### Bulk modulus, shear modulus, minimum optical phonon frequency and mean nearest-neighbour distance of crystals that contain copper

This table lists 12 crystals that contain copper with their bulk modulus, shear modulus, minimum optical phonon frequency and mean nearest-neighbour distance. All values were calculated with PET-OMat-S in UPET 0.3.1.

```
crystal     structure  bulk modulus (GPa)  shear modulus (GPa)  min. optical phonon at Γ (cm⁻¹)  mean nearest-neighbour distance (Å)
Ba2CrCuF8        Fmmm                  53                13.97                             55.8                               2.0801
CuAgAs2Se2     Pmn2_1                  51                14.17                             15.9                               2.4520
NbCu3Te2S2       Cmm2                  65                17.42                             38.5                               2.3722
FeCuPt2F12        P-1                  28                18.82                             71.3                               1.9748
MnCuRh2F12        P-1                  29                22.37                             81.0                               1.9573
Cu6AsP3          R-3m                  96                23.37                             19.5                               2.3287
ZnCu6            C2/m                 133                42.99                             94.4                               2.5581
InNi2Cu          Amm2                 141                47.64                             71.6                               2.5552
CuIr2          I4/mcm                 243                47.74                             60.2                               2.4132
CoCu3          I4/mmm                 151                55.19                            176.9                               2.5330
CuIr2          P4/mmm                 211                63.45                            -75.6                               2.4703
NbAlCu2        P4/mmm                 147                64.26                            149.0                               2.5921
```

Of all entries, NbAlCu2 has the largest mean nearest-neighbour distance (2.5921 Å) and MnCuRh2F12 the smallest (1.9573 Å). Across the table, a higher shear modulus is mostly found in crystals whose mean nearest-neighbour distance is larger. Against this tendency, CuAgAs2Se2 has a larger mean nearest-neighbour distance than MnCuRh2F12 (2.4520 Å against 1.9573 Å) but a lower shear modulus (14.17 GPa against 22.37 GPa). ZnCu6 and CuIr2 (P4/mmm) form a further exception. The mean nearest-neighbour distance of ZnCu6, 2.5581 Å, is larger than the 2.4703 Å of CuIr2 (P4/mmm), whereas the shear modulus of ZnCu6, 42.99 GPa, is lower than the 63.45 GPa of CuIr2 (P4/mmm). With mean nearest-neighbour distance values of 2.4520 Å and 2.4703 Å, CuAgAs2Se2 and CuIr2 (P4/mmm) are almost alike in this respect. Their shear modulus, however, differs clearly, at 14.17 GPa and 63.45 GPa.

Imaginary phonon frequencies are listed as negative numbers in this table. Any such entry shows that the structure is unstable as given. Not all of the crystals here are known to be makeable, and calculations like these cannot show it. Some exist only on paper.